### Crystals of two elements: volume per atom, phonon-limited resistivity at 300 K and electron–phonon coupling constant

Listed here are 12 crystals of two elements with their volume per atom, phonon-limited resistivity at 300 K and electron–phonon coupling constant, calculated with r2SCAN in the unnamed code. The mean atomic mass needs no calculation. It follows from the formula.

```
crystal   structure  volume per atom (Å³)  resistivity from phonons at 300 K (μΩ cm)  electron–phonon coupling λ  mean atomic mass (u)
InTe      rock salt                 30.20                                      24.89                        0.80                121.21
NiTe2     CdI2 type                 23.29                                      25.62                        0.48                104.63
YAl3     Cu3Au type                 19.13                                       8.18                        0.25                 42.46
Ta3Mo          Cmcm                 17.36                                      16.73                        0.65                159.70
CuAg7         Fm-3m                 16.62                                       2.41                        0.17                102.33
AgW3     Cu3Au type                 15.88                                      12.77                        0.46                164.85
Al7Ir          Cmmm                 15.02                                      14.10                        0.48                 47.64
Al2Ir         P-62m                 14.43                                      10.23                        0.20                 82.06
VP        NiAs type                 13.28                                      29.33                        0.28                 40.96
HfC       rock salt                 12.49                                      13.10                        0.19                 95.25
GaCo      CsCl type                 11.50                                       6.64                        0.11                 64.33
MoB2       I4_1/amd                  8.67                                      32.65                        1.55                 39.19
```

The phonon-limited resistivity at 300 K is highest for MoB2 and lowest for CuAg7. There is a tendency for the phonon-limited resistivity at 300 K to increase with the electron–phonon coupling constant. Compare Ta3Mo and VP. The electron–phonon coupling constant is 0.65 for Ta3Mo and 0.28 for VP. The phonon-limited resistivity at 300 K of Ta3Mo, 16.73 μΩ cm, is nevertheless lower than that of VP, 29.33 μΩ cm.